The elastic constant C44 and elastic constant C11 in this table belong to 6 crystals of space group P-43m that contain tin and result from calculations with PBE in the unnamed plane-wave code.

```
crystal   C44 (GPa)  C11 (GPa)
GeSn4C3          67      142.5
SnC7            204      501.6
Ge7Sn            47       92.6
Si7Sn            64      133.1
SiGe4Sn3         41       83.1
SiSn3C4         130      232.5
```

The elastic constant C11 is highest for SnC7, at 501.6 GPa, and lowest for SiGe4Sn3, at 83.1 GPa. Ranking by elastic constant C11 reproduces the ranking by elastic constant C44 exactly. The 3 crystals that contain carbon have a mean elastic constant C11 of 292.2 GPa. The others average 102.9 GPa.